Using VASP at the PBE level, we calculated the work function and mean nearest-neighbour distance of 10 films that contain arsenic. The results are tabulated below.

| crystal | crystal structure | film | work function (eV) | mean nearest-neighbour distance (Å) |
|---|---|---|---|---|
| SrIn2As2(11-20) | P6_3/mmc | 6.5 Å | 3.968 | 2.734 |
| SrPtAs(11-20) | P6_3/mmc | 6.5 Å | 3.612 | 2.693 |
| AlInSbAs(11-20) | R3m | 5.9 Å | 4.192 | 2.687 |
| WMoSi2As2(100) | – | 8 Å, As at the surface | 4.754 | 2.629 |
| NbMoAs2(010) | P2_1/m | 5.2 Å | 4.416 | 2.492 |
| MoAs(110) | Pnma | 8.9 Å | 4.518 | 2.485 |
| CoAuAs2(10-10) | P-3m1 | 6.7 Å | 4.776 | 2.425 |
| CoRhAs(010) | Pnma | 3.8 Å | 4.675 | 2.421 |
| Ga2Co3NiAs2(001) | – | 9 Å, Ni at the surface | 4.570 | 2.353 |
| B6As2PN3(10-10) | P31m | 4.5 Å | 5.273 | 1.618 |

Sorting the table by work function shows the mean nearest-neighbour distance generally decreasing, with some exceptions. WMoSi2As2(100) and MoAs(110) go against this tendency. WMoSi2As2(100) has the larger work function (4.754 eV against 4.518 eV), yet its mean nearest-neighbour distance is larger (2.629 Å against 2.485 Å). In terms of work function, the extremes are B6As2PN3(10-10) (5.273 eV) and SrPtAs(11-20) (3.612 eV).